Here are 8 crystals of space group C2 that contain germanium. Their lattice parameter c, band gap and mean nearest-neighbour distance were calculated with r2SCAN+D3(BJ) in the unnamed plane-wave code.

| crystal | c (Å) | band gap (eV) | mean nearest-neighbour distance (Å) |
|---|---|---|---|
| MgSi2GeO7 | 4.54 | 5.1 | 1.6751 |
| TiTaSi3Ge | 4.92 | 0.0 | 2.5414 |
| TiNbSi3Ge | 4.93 | 0.0 | 2.5460 |
| HfTiSi3Ge | 5.01 | 0.0 | 2.5873 |
| ZrTiSi3Ge | 5.04 | 0.0 | 2.6015 |
| Zn2Ge2AsP3 | 5.48 | 1.3 | 2.3411 |
| BeCu2GeTe2Se2 | 5.66 | 0.2 | 2.3589 |
| Al2Ga2GeSb2Te | 6.04 | 1.0 | 2.5247 |

In this set, the lattice parameter c shows no clear trend with the band gap. Split the table: the 5 crystals that contain silicon average 4.89 Å in lattice parameter c, the others 5.73 Å. The lattice parameter c ranges from 4.54 Å for MgSi2GeO7 to 6.04 Å for Al2Ga2GeSb2Te.